This table brings together 7 crystals that contain beryllium and reports their volume per atom and density, which we compute with SevenNet-l3i5+D3(BJ) in SevenNet. The mean atomic mass does not come from the calculations but follows directly from the formula.

```
crystal        structure  volume per atom (Å³)  mean atomic mass (u)  density (g/cm³)
BeS          zinc blende                  13.9                    21             2.45
BeBr2               Ibam                  25.7                    56             3.64
BeIBr               Ima2                  28.9                    72             4.13
BeSe            wurtzite                  16.6                    44             4.40
MgBe3Te4           P-43m                  24.3                    70             4.80
BeSe           NiAs type                  14.2                    44             5.13
BeCd3Te2Se2         P3m1                  28.4                    95             5.55
```

The volume per atom ranges from 13.9 Å³ for BeS to 28.9 Å³ for BeIBr. A larger volume per atom usually goes with a higher mean atomic mass, although the trend is not strict. BeBr2 and MgBe3Te4 run against this trend: BeBr2 has the larger volume per atom (25.7 Å³ against 24.3 Å³), yet its mean atomic mass is lower, 56 u against 70 u.